### Table of formation energies for crystals of space group C2/m

This table gathers calculated formation energies for 14 crystals of space group C2/m. The calculations were done in GPAW with PBEsol. Note for the mean atomic mass: it comes from the formula alone, not from the calculations.

```
crystal    mean atomic mass (u)  formation energy (eV/atom)
ZnGe2O3                      43                       −1.20
Y2InCu3O6                    48                       −1.97
ZrTiSn2S8                    53                       −0.89
ZrMoN2                       54                       −1.09
Na6CdSn2                     54                       −0.17
Al3Rh2Ir                     80                       −1.02
Ag2BiSbS4                    84                       −0.23
Sn5Se3S2                     89                       −0.45
Ag3Mo5                      100                        0.50
Hf6C5                       103                       −0.96
Ta8Nb2B5                    112                       −0.36
TaTe2                       145                       −0.39
TiTa2W                      148                        0.00
Ir6Ru                       179                       −0.02
```

Ag3Mo5 has the highest formation energy here, 0.50 eV/atom, while Y2InCu3O6 has the lowest formation energy, −1.97 eV/atom. On the whole, the mean atomic mass goes up with the formation energy: where the formation energy is higher, the mean atomic mass tends to be higher too. The tendency does not hold everywhere. Compare Na6CdSn2 and Hf6C5: the formation energy is −0.17 eV/atom for Na6CdSn2 and −0.96 eV/atom for Hf6C5, while the mean atomic mass is 54 u for Na6CdSn2 and 103 u for Hf6C5, so the mean atomic mass of Na6CdSn2 is lower.